Crystals that contain sulfur: mean nearest-neighbour distance, density and band gap

The following table covers 14 crystals that contain sulfur and gives their mean nearest-neighbour distance, density and band gap as calculated with PBEsol in Quantum ESPRESSO 7.5. The band gaps here come from PBEsol, which usually gives values smaller than measured ones.

| crystal | mean nearest-neighbour distance (Å) | density (g/cm³) | band gap (eV) |
|---|---|---|---|
| Sn2Se3S (R-3m) | 2.6609 | 5.479 | 0.15 |
| Ba3SiS (Pm-3m) | 3.1752 | 3.887 | 0.00 |
| SnPb4Se2S3 (I4mm) | 2.9193 | 7.589 | 0.00 |
| Zn4SO3 (P3m1) | 2.0076 | 5.278 | 0.00 |
| CsS3F (R3m) | 2.4373 | 2.383 | 1.71 |
| Mg2TeS (R3m) | 2.5347 | 3.143 | 1.38 |
| Al2W2S5O3 (Imm2) | 2.0717 | 5.849 | 0.00 |
| ZrS (WC type) | 2.6103 | 5.928 | 0.00 |
| Zn3SeS2 (P6_3mc) | 2.3369 | 4.647 | 1.56 |
| KLiS (half-Heusler) | 2.9100 | 1.709 | 2.79 |
| Cd6TeSe3S2 (P31m) | 2.5906 | 5.464 | 0.69 |
| SnPbSO2 (P4/mmm) | 2.3107 | 7.659 | 0.00 |
| NbVS4 (I-4m2) | 2.3692 | 4.336 | 0.00 |
| CdPbS2 (R-3m) | 2.7787 | 7.067 | 0.73 |

Ba3SiS tops the table in mean nearest-neighbour distance with 3.1752 Å. Zn4SO3 sits at the bottom with 2.0076 Å. These results do not tie the band gap to the mean nearest-neighbour distance in any consistent way. Similar mean nearest-neighbour distances, 2.3369 Å for Zn3SeS2 and 2.3692 Å for NbVS4, go with distinct band gaps, 1.56 eV and 0.00 eV.